Below, 8 crystals with the bcc structure are listed together with their lattice parameter a and density. All values were computed in VASP 6.6.1 with PBEsol+D3(BJ).

```
crystal  a (Å)  density (g/cm³)
Hf        3.45             14.5
Bi        3.84             12.2
Mo        3.10             10.7
Ni        2.73              9.6
Nb        3.23              9.2
Fe        2.76              8.8
I         3.97              6.8
Ti        3.15              5.1
```

The lattice parameter a ranges from 2.73 Å for Ni to 3.97 Å for I. Neither a rising nor a falling trend of the lattice parameter a with the density can be identified in these data.